The change in volume per atom and density of states near the Fermi level of titanium-doped crystals that contain nitrogen

Here we collect calculated values of the change in volume per atom and density of states near the Fermi level for 10 titanium-doped crystals that contain nitrogen. Every value comes from PBEsol calculations run in VASP.

```
crystal   crystal structure                                                              defect  change in volume (%)  DOS within 0.4 eV of the Fermi level (states/eV per atom)
WMoN2                  P3m1                                          Ti-doped, cell of 36 atoms                   0.3                                                      0.654
Hf4CN3                 Cmmm                                          Ti-doped, cell of 32 atoms                  -1.0                                                      0.263
WMo3N4                P-3m1                                          Ti-doped, cell of 32 atoms                  -0.4                                                      0.398
YSc2N3                P-3m1                                          Ti-doped, cell of 36 atoms                  -2.5                                                      0.072
Zr2CN                  R-3m                                          Ti-doped, cell of 28 atoms                  -1.4                                                      0.260
Nb3CN2                P-6m2                                          Ti-doped, cell of 24 atoms                  -0.8                                                      0.457
TaMo3N4               P-6m2                                          Ti-doped, cell of 32 atoms                  -0.8                                                      0.343
TaW2N3                  R32  Ti-doped, +2% biaxial strain in the (0001) plane, cell of 24 atoms                  -0.7                                                      0.442
ZrN               rock salt                                          Ti-doped, cell of 32 atoms                  -1.2                                                      0.320
Zr4Al2CN              P-3m1                                          Ti-doped, cell of 32 atoms                  -1.2                                                      0.389
```

There is a tendency, rather than a strict rule, for a larger change in volume per atom to accompany a higher density of states near the Fermi level. One case running against this is Ti-doped WMo3N4, whose change in volume per atom (-0.4 %) exceeds that of Ti-doped Nb3CN2 (-0.8 %) while its density of states near the Fermi level (0.398 states/eV per atom) is lower than that of Ti-doped Nb3CN2 (0.457 states/eV per atom). Of the crystals listed, Ti-doped WMoN2 has the highest density of states near the Fermi level (0.654 states/eV per atom) and Ti-doped YSc2N3 the lowest (0.072 states/eV per atom). The 3 crystals that contain tungsten have a mean density of states near the Fermi level of 0.498 states/eV per atom, the others a mean of 0.301 states/eV per atom.